## Longitudinal speed of sound, Debye temperature and band gap of crystals of space group R3

Below are 13 crystals of space group R3. Their longitudinal speed of sound, Debye temperature and band gap were calculated using PBE as implemented in the unnamed plane-wave code.

```
crystal    longitudinal speed of sound (km/s)  elastic Debye temperature (K)  band gap (eV)
MgZnSi2O6                                8.35                            730           4.35
ScAl2InO6                                7.76                            665           3.39
ScGa3O6                                  7.26                            572           3.08
LuAlGa2O6                                6.32                            508           3.22
ScIn3O6                                  6.20                            452           2.02
NiSbO3                                   5.86                            429           0.86
HfCd2SnO6                                5.70                            429           1.84
LaGaIn2O6                                5.47                            392           1.82
Zr4Te3SO4                                5.02                            311           1.37
Ga3InS6                                  5.00                            287           0.21
AlGaBi2O6                                4.55                            347           3.01
Ga7Sb3As4                                4.28                            279           0.00
LaGaBi2O6                                4.18                            280           2.53
```

Of these crystals, MgZnSi2O6 has the largest band gap, at 4.35 eV, whilst Ga7Sb3As4 has the smallest band gap, at 0.00 eV. On the whole, the Debye temperature is higher where the band gap is larger.

Not every pair fits. LaGaBi2O6 has a band gap of 2.53 eV and NiSbO3 one of 0.86 eV, yet the Debye temperature of LaGaBi2O6 (280 K) is lower than that of NiSbO3 (429 K). Of the crystals listed, 3 contain aluminium. Their mean band gap is 3.21 eV, compared with 1.81 eV for the rest.